The table holds calculated band gap, density and volume per atom. It covers 10 crystals of space group P2_1/c. The method is PBEsol, and the program is VASP. The mean atomic mass is not a result of the calculations. It follows from the formula.

| crystal | band gap (eV) | density (g/cm³) | volume per atom (Å³) | mean atomic mass (u) |
|---|---|---|---|---|
| AgO | 0.000 | 7.75 | 13.3 | 62 |
| IrRuO4 | 0.000 | 10.42 | 9.5 | 60 |
| Mn2AsP | 0.000 | 7.19 | 12.5 | 54 |
| ZrHfSe4 | 0.000 | 6.64 | 24.4 | 98 |
| SiPb2Se4 | 1.458 | 6.45 | 27.9 | 108 |
| CsInS3 | 2.017 | 3.49 | 32.7 | 69 |
| SrMgO4 | 2.611 | 4.09 | 11.9 | 29 |
| GeO2 | 3.102 | 4.09 | 14.1 | 35 |
| Sr2TaInO6 | 4.093 | 7.05 | 13.4 | 57 |
| ScOF | 4.519 | 3.90 | 11.4 | 27 |

The volume per atom ranges from 9.5 Å³ for IrRuO4 to 32.7 Å³ for CsInS3. Where the mean atomic mass is higher, the volume per atom is usually larger too.

IrRuO4 and GeO2 are one exception to this. The mean atomic mass of IrRuO4 is higher (60 u against 35 u). Its volume per atom is smaller (9.5 Å³ against 14.1 Å³). The 6 crystals that contain oxygen have a mean volume per atom of 12.3 Å³. The others have a mean of 24.4 Å³.

The band gaps here come from PBEsol. They are usually smaller than measured gaps.